# Values of density of states near the Fermi level and bulk modulus for crystals with the bcc structure

We calculated density of states near the Fermi level and bulk modulus for 12 crystals with the bcc structure. The method was PBE and the program was Quantum ESPRESSO 7.5. The results are collected in the table below.

<table>
<tr><th>crystal</th><th>DOS within 0.2 eV of the Fermi level (states/eV per atom)</th><th>bulk modulus (GPa)</th></tr>
<tr><td>Li</td><td>0.5</td><td>14</td></tr>
<tr><td>Sr</td><td>1.3</td><td>12</td></tr>
<tr><td>Mo</td><td>0.6</td><td>261</td></tr>
<tr><td>W</td><td>0.5</td><td>305</td></tr>
<tr><td>Nb</td><td>1.6</td><td>169</td></tr>
<tr><td>Mn</td><td>2.0</td><td>250</td></tr>
<tr><td>Ta</td><td>1.4</td><td>195</td></tr>
<tr><td>Cr</td><td>0.7</td><td>259</td></tr>
<tr><td>Tl</td><td>0.5</td><td>27</td></tr>
<tr><td>Bi</td><td>0.7</td><td>53</td></tr>
<tr><td>V</td><td>1.8</td><td>182</td></tr>
<tr><td>Rb</td><td>0.9</td><td>3</td></tr>
</table>

The bulk modulus is highest for W (305 GPa) and lowest for Rb (3 GPa). Knowing the bulk modulus of a crystal here tells us little about its density of states near the Fermi level. The two are not clearly related.